Density, volume per atom and maximum atomic spin moment of crystals that contain copper

For each of 12 crystals that contain copper, we calculated the density, volume per atom and maximum atomic spin moment with PBE, using the unnamed plane-wave code.

| crystal | structure | density (g/cm³) | volume per atom (Å³) | max. spin moment of an atom (μB) |
|---|---|---|---|---|
| Ba2CuI2Cl4 | I4/mmm | 3.9 | 35.0 | 0.25 |
| CoCu2Se3 | P-6m2 | 5.8 | 20.1 | 1.66 |
| CuSnO2 | Imma | 4.7 | 19.0 | 0.43 |
| AlInCu2F8 | Immm | 4.1 | 14.1 | 0.07 |
| CdCuF4 | I4/mcm | 5.4 | 12.9 | 0.71 |
| Co3Cu5 | P-6m2 | 8.1 | 12.6 | 1.65 |
| NiCuRh2F12 | P-1 | 4.6 | 12.6 | 1.72 |
| ZnCdCu2F8 | I422 | 5.3 | 12.0 | 0.71 |
| Fe2Ni5Cu | Pmmm | 8.6 | 11.3 | 2.92 |
| Co2Cu | P2/m | 8.9 | 11.3 | 1.74 |
| Co9Cu5 | P3m1 | 8.9 | 11.3 | 1.69 |
| Co6Ni5Cu | P3m1 | 9.0 | 11.0 | 1.72 |

At the two ends of the maximum atomic spin moment range stand Fe2Ni5Cu, at the top with 2.92 μB, and AlInCu2F8, at the bottom with 0.07 μB. Where the maximum atomic spin moment is larger, the volume per atom is usually smaller. CoCu2Se3 goes against the trend when set beside CdCuF4. Its maximum atomic spin moment is larger, 1.66 μB against 0.71 μB, while its volume per atom is larger, 20.1 Å³ against 12.9 Å³. Fe2Ni5Cu and Co6Ni5Cu also go against the tendency: Fe2Ni5Cu has the larger maximum atomic spin moment (2.92 μB against 1.72 μB), yet its volume per atom is larger than that of Co6Ni5Cu (11.3 Å³ against 11.0 Å³). Mean maximum atomic spin moment: 2.12 μB for the 3 crystals that contain nickel, 0.99 μB for all others.

Calculations of this kind do not show whether all of these crystals can be made, and some of them exist only on paper.